## Bulk modulus, Poisson's ratio, longitudinal speed of sound and elastic constant C44 for a set of crystals with the rock-salt structure

This table holds calculated values of the bulk modulus, Poisson's ratio, longitudinal speed of sound and elastic constant C44 for 12 crystals with the rock-salt structure, obtained with LAK in VASP.

```
crystal	bulk modulus (GPa)	Poisson's ratio	longitudinal speed of sound (km/s)	C44 (GPa)
LiBr	28	0.241	3.9	21.61
NaCl	33	0.226	5.3	21.14
NaBr	35	0.239	4.5	18.21
LaP	75	0.239	5.3	39.33
MgO	171	0.182	9.9	162.86
GaN	184	0.242	6.8	158.74
ZnO	190	0.325	6.6	89.43
NiO	230	0.291	7.6	92.28
HfC	250	0.186	6.4	192.67
TiN	276	0.223	10.0	164.07
TaC	330	0.220	6.7	189.10
TaN	332	0.357	5.6	46.00
```

On the whole, the elastic constant C44 rises with the bulk modulus, with some exceptions. The tendency does not hold for TaN and MgO. With 332 GPa against 171 GPa, TaN has the higher bulk modulus, yet its elastic constant C44 is lower: 46.00 GPa against 162.86 GPa.